Using UPET with PET-MAD-S 1.6, we calculated the lattice parameter a and density of 6 crystals of space group P4/nbm. The results are tabulated here. The formula alone determines the mean atomic mass listed in the table.

```
crystal  mean atomic mass (u)   a (Å)  density (g/cm³)
PtGe4                   97.12  5.9256            9.017
PbSeS                  106.08  6.3119            6.867
ZrHfS4                  66.33  6.3469            5.312
ZrHfSe4                 97.60  6.6726            6.737
PtPb4                  204.78  6.7231           12.175
Hf4AlGa                135.11  6.7641           11.283
```

- The data show a tendency for lattice parameter a to be larger where mean atomic mass is higher.
- An exception is PtGe4, whose mean atomic mass of 97.12 u exceeds that of ZrHfS4 (66.33 u), yet whose lattice parameter a (5.9256 Å) is smaller than that of ZrHfS4 (6.3469 Å).
- On average, lattice parameter a is 6.5945 Å for the 3 crystals that contain hafnium and 6.3202 Å for the rest.
- With 6.7641 Å, the lattice parameter a of Hf4AlGa is the largest in the set. At the other end, PtGe4 has 5.9256 Å.